### Density and minimum direct gap for a set of crystals of 5 elements

In this exercise we work with 15 crystals of 5 elements, whose density and minimum direct gap were computed at the LDA level in CP2K. Keep in mind that the mean atomic mass follows from the formula alone.

```
crystal        structure  density (g/cm³)  mean atomic mass (u)  minimum direct gap (eV)
KCdHCO3            P-6m2             3.98                  30.4                     1.25
ScInSiSnO7            P1             5.01                  38.1                     3.05
LaYScAlO6             R3             5.50                  39.6                     4.39
YAl2Ga2InN6           Cm             5.34                  40.1                     1.80
MgAlGa3CdS8          R3m             3.90                  45.0                     1.47
Al4Ga2As4PN         C222             4.25                  49.3                     0.39
MgCu2SiSe2S2        Fmm2             4.27                  50.2                     1.15
ZnCuAgGeS4           I-4             4.79                  54.7                     0.35
AlGaIn2AsP3         Amm2             4.49                  61.8                     0.68
Al3GaSb2AsP           Pm             4.25                  62.5                     0.77
AlGaIn2As2P2        Pmm2             4.76                  67.3                     0.64
YAl2Ga2InAs6          Cm             4.76                  70.6                     0.63
AlGaIn4Se3S3          Cm             5.36                  74.1                     1.39
Bi2Sb2Te2Se3S         Pm             7.09                 118.6                     0.37
MgZnCdHg3Te6          P1             6.69                 130.8                     0.24
```

Of all entries, LaYScAlO6 shows the largest minimum direct gap (4.39 eV), while MgZnCdHg3Te6 shows the smallest (0.24 eV). If the rows are compared pairwise, the one with the larger minimum direct gap usually has the lower mean atomic mass. Compare AlGaIn4Se3S3 with Al4Ga2As4PN. With 1.39 eV against 0.39 eV, AlGaIn4Se3S3 has the larger minimum direct gap, and still its mean atomic mass is higher: 74.1 u against 49.3 u. Averaged over the 3 crystals that contain oxygen, the minimum direct gap comes to 2.90 eV, compared with 0.82 eV for the rest.